The Debye temperature, mean nearest-neighbour distance and shear modulus of crystals that contain germanium

Below are calculated values of the Debye temperature, mean nearest-neighbour distance and shear modulus for 11 crystals that contain germanium. The method is r2SCAN, and the program is the unnamed code.

| crystal | structure | elastic Debye temperature (K) | mean nearest-neighbour distance (Å) | shear modulus (GPa) |
|---|---|---|---|---|
| RbGe2AsBr2 | P-6m2 | 197.93 | 2.9951 | 14.9 |
| Ca6Ge2SO | C2/m | 331.56 | 2.5443 | 24.8 |
| Mn4GeTe5 | R-3m | 258.69 | 2.9368 | 32.1 |
| BaSrCu2Ge6 | Amm2 | 294.75 | 2.6723 | 37.8 |
| Li8GeO6 | P6_3cm | 721.69 | 1.8769 | 56.8 |
| SiGe | P-6m2 | 474.23 | 2.3822 | 62.7 |
| SiGe | Imm2 | 476.01 | 2.3895 | 63.2 |
| FeCoRuGe | P3m1 | 462.32 | 2.4757 | 99.6 |
| CaGeO3 | cubic perovskite | 778.04 | 2.0210 | 136.1 |
| SrGeO3 | cubic perovskite | 690.20 | 2.0590 | 136.7 |
| GeC | wurtzite | 756.07 | 1.9744 | 164.1 |

Crystals with a larger mean nearest-neighbour distance mostly have a lower Debye temperature. There are exceptions. Compare CaGeO3 with Li8GeO6. The mean nearest-neighbour distance is larger for CaGeO3 (2.0210 Å) than for Li8GeO6 (1.8769 Å). Still, the Debye temperature of CaGeO3 is higher, at 778.04 K against 721.69 K.